# Table of mean nearest-neighbour distance and effective electron mass for crystals that contain oxygen

The table lists the mean nearest-neighbour distance and effective electron mass of 10 crystals that contain oxygen, which we calculate with vdW-DF3-opt1 in Quantum ESPRESSO 7.5.

```
crystal,structure,mean nearest-neighbour distance (Å),electron mass (mₑ)
WO3,P4/ncc,1.839,0.281
AlGaIn2O6,P-6m2,1.967,0.229
SrPtTeO6,P312,2.041,0.729
Nb2O5,C2/m,1.866,0.601
SnO2,Pbca,2.057,0.179
HfO2,Pbca,2.045,0.919
Ba3HfSn2O9,P-3m1,2.241,0.287
BaSrZr2O6,I-42m,2.216,0.742
BaSrTl4O4,P2/m,2.574,0.272
Ba3ZrSn2O9,P-3m1,2.245,0.322
```

For these crystals, the mean nearest-neighbour distance tells us little about the effective electron mass: the two show no clear relation.